Below you will find 7 point defects in crystals that contain platinum. Their density of states near the Fermi level, distance to the site's neighbours and change in volume per atom were calculated with PBEsol, and VASP was the program used.

```
crystal     crystal structure                      defect  DOS within 0.4 eV of the Fermi level (states/eV per atom)  mean distance to neighbours (Å)  change in volume (%)
NiPtSi2                Pmn2_1                    12.5% In                                                      0.267                           2.6787                   3.8
CdPt3              Cu3Au type  La-doped, cell of 32 atoms                                                      0.770                           2.8981                   1.9
Cu3Pt              Cu3Au type  Pd-doped, cell of 32 atoms                                                      0.447                           2.6329                   0.9
AlPt                    P2_13  Au-doped, cell of 64 atoms                                                      0.162                           2.6621                   0.3
Pd4Pt2Si3                Amm2  Zn-doped, cell of 36 atoms                                                      0.167                           2.5443                   0.2
PdPtSi2                Pmc2_1                    12.5% Zn                                                      0.278                           2.6515                   0.0
NiPtIr2Si4                 Pm  Ru-doped, cell of 32 atoms                                                      0.251                           2.5785                  −0.3
```

A quick scan shows that the distance to the site's neighbours ranges from 2.5443 Å for Zn-doped Pd4Pt2Si3 up to 2.8981 Å for La-doped CdPt3. One trend stands out: when the distance to the site's neighbours is larger, the change in volume per atom is in most cases larger too. Looking closely, La-doped CdPt3 and NiPtSi2 with 12.5% In do not fit the pattern. The distance to the site's neighbours is 2.8981 Å for La-doped CdPt3 and 2.6787 Å for NiPtSi2 with 12.5% In, while the change in volume per atom is 1.9 % for La-doped CdPt3 and 3.8 % for NiPtSi2 with 12.5% In, so the change in volume per atom of La-doped CdPt3 is smaller. If we average separately, the 4 crystals that contain silicon reach a mean distance to the site's neighbours of 2.6132 Å, and the rest reach 2.7310 Å.